We begin with a table of 11 crystals of space group Cm and their Young's modulus, Poisson's ratio, volume per atom and transverse speed of sound. The values come from calculations with PET-OMat-S, carried out in UPET 0.3.1.

```
crystal         Young's modulus (GPa)  Poisson's ratio  volume per atom (Å³)  transverse speed of sound (km/s)
Co2NiRu                        257.14            0.249                11.620                               3.2
TaAl2Co3                       166.04            0.334                12.980                               2.7
CoNi2PdSi8                     100.41            0.385                13.800                               2.7
AlGa5In2As8                     81.98            0.263                25.228                               2.6
Al5Ga6InSb9As3                  72.46            0.248                28.884                               2.5
GaCdCuS3                        69.08            0.318                21.260                               2.4
GaIn5As6                        67.89            0.273                28.627                               2.2
Ga4Bi2AsP                       60.96            0.275                27.820                               2.0
Zn3CdHgTe5                      46.80            0.297                32.184                               1.7
Ba4Y2ScGaSe10                   41.74            0.271                30.556                               1.8
Cs3K9Zn2Se8                     21.41            0.290                35.640                               1.6
```

Of all the crystals listed, CoNi2PdSi8 has the highest Poisson's ratio, at 0.385. The lowest Poisson's ratio belongs to Al5Ga6InSb9As3, at 0.248. Knowing the Poisson's ratio of a crystal here tells us little about its volume per atom. A similar Poisson's ratio does not mean a similar volume per atom. Co2NiRu (0.249) and Al5Ga6InSb9As3 (0.248) show this, with volumes per atom of 11.620 Å³ and 28.884 Å³. The 3 crystals that contain cobalt have a mean Poisson's ratio of 0.323, while the others average 0.279.